For this exercise we took 10 crystals of space group C2/m that contain oxygen and calculated their band gaps with PBEsol, using CP2K. The results are in the table. As a first step, done beforehand, the crystal structures had been relaxed with r2SCAN. The mean atomic mass depended only on the formula, so it was not part of the calculated results.

| crystal | mean atomic mass (u) | band gap (eV) |
|---|---|---|
| CdSnO3 | 55.8 | 0.677 |
| Sr2HfRuO6 | 55.1 | 0.000 |
| Ba2Nb2O7 | 52.0 | 4.245 |
| Zr3HfO8 | 48.3 | 3.421 |
| HfGe3O8 | 43.7 | 1.877 |
| Ga2O3 | 37.5 | 2.145 |
| Ca2Nb2O7 | 34.4 | 4.131 |
| Na2MoO3 | 31.7 | 0.000 |
| Si3SnO8 | 27.6 | 3.378 |
| Mg2Si2GeO8 | 23.5 | 3.296 |

In this set of crystals, the mean atomic mass told us little about the band gap. We saw no clear pattern between them.